# Crystals that contain tungsten and their calculated band gaps

Calculations with Quantum ESPRESSO at the rVV10 level yielded the band gaps reported below for 8 crystals that contain tungsten. All calculations were carried out on structures that had been relaxed beforehand using rev-vdW-DF2. Unlike the other columns, the mean atomic mass was obtained from the formula rather than from the calculations.

| crystal | mean atomic mass (u) | band gap (eV) |
|---|---|---|
| WTe2 (P6_3/mmc) | 146 | 0.72 |
| W4Te7S (Pm) | 138 | 0.60 |
| WTeSe (P-6m2) | 130 | 0.60 |
| W2Mo2Te7Se (P3m1) | 128 | 0.43 |
| W2Mo2Te5Se3 (P3m1) | 120 | 0.51 |
| WMoTe2Se2 (P-6m2) | 115 | 0.72 |
| WSnSe4 (P2/m) | 103 | 0.00 |
| W2SeS3 (P2/m) | 90 | 0.86 |

Among the crystals in the table, W2SeS3 has the largest band gap (0.86 eV), whereas WSnSe4 has the smallest (0.00 eV). In this set of crystals, knowing the mean atomic mass gives little indication of the band gap.